### Memo on maximum zone-centre phonon frequency without LO shift, density and density of states near the Fermi level of crystals that contain tantalum

The table below lists the maximum zone-centre phonon frequency without LO shift, density and density of states near the Fermi level of 9 crystals that contain tantalum, which I calculated with PBEsol in VASP. Unlike the calculated columns, the mean atomic mass needs nothing beyond the formula.

```
crystal            max. phonon at Γ, no LO shift (cm⁻¹)  density (g/cm³)  mean atomic mass (u)  DOS within 0.2 eV of the Fermi level (states/eV per atom)
TiTaB2 (P4/mmm)                                  634.24             8.96                    63                                                        0.3
TaVC2 (P-3m1)                                    656.65            10.22                    64                                                        0.6
TaNbSi4 (P4/mmm)                                 340.01             7.40                    64                                                        0.3
TaMn2Al (Heusler)                                348.04            10.13                    79                                                        0.8
ZrTaAl2 (P4/mmm)                                 312.48             7.75                    82                                                        0.6
HfTa3C4 (P4/mmm)                                 644.95            14.22                    96                                                        0.3
ZrTa (P-3m1)                                     189.42            11.37                   136                                                        1.5
TaWMo2 (P2/m)                                    242.70            14.51                   139                                                        0.4
TaPt (CsCl type)                                  35.00            18.86                   188                                                        1.3
```

The density ranges from 7.40 g/cm³ for TaNbSi4 to 18.86 g/cm³ for TaPt. I see a tendency for the mean atomic mass to follow the density: where the density is higher, the mean atomic mass is mostly higher too.

An example against the trend: TaVC2 has a higher density than ZrTaAl2, 10.22 g/cm³ compared with 7.75 g/cm³, and still a lower mean atomic mass, 64 u compared with 82 u. The atoms of ZrTaAl2 are heavier than those of TaVC2, yet ZrTaAl2 is less dense. Each atom takes up more room (17.48 Å³ against 10.40 Å³), and that explains it.